### Crystals of space group I-4 that contain selenium: density, Debye temperature, Poisson's ratio and lattice parameter a

In this experiment 6 crystals of space group I-4 that contain selenium were calculated with MACE-MPA-0+D3(BJ) in MACE 0.3.16, and their density, Debye temperature, Poisson's ratio and lattice parameter a are set out below.

| crystal | density (g/cm³) | elastic Debye temperature (K) | Poisson's ratio | a (Å) |
|---|---|---|---|---|
| NaAl2AgSe4 | 4.2 | 164 | 0.41 | 6.283 |
| Al2CuAgSe4 | 4.9 | 228 | 0.37 | 5.768 |
| GaInCdSe4 | 5.4 | 204 | 0.29 | 5.768 |
| NaLiIn2Se4 | 4.3 | 169 | 0.37 | 6.228 |
| LiGa2AgSe4 | 5.0 | 204 | 0.35 | 5.918 |
| Cu2HgSiSe4 | 6.2 | 204 | 0.37 | 5.663 |

Sorting the table by lattice parameter a shows the density decreasing for the most part. An exception is LiGa2AgSe4: its lattice parameter a is larger than that of Al2CuAgSe4 (5.918 Å against 5.768 Å), yet its density is higher (5.0 g/cm³ against 4.9 g/cm³). Cu2HgSiSe4 shows the highest density in the table (6.2 g/cm³), NaAl2AgSe4 the lowest (4.2 g/cm³).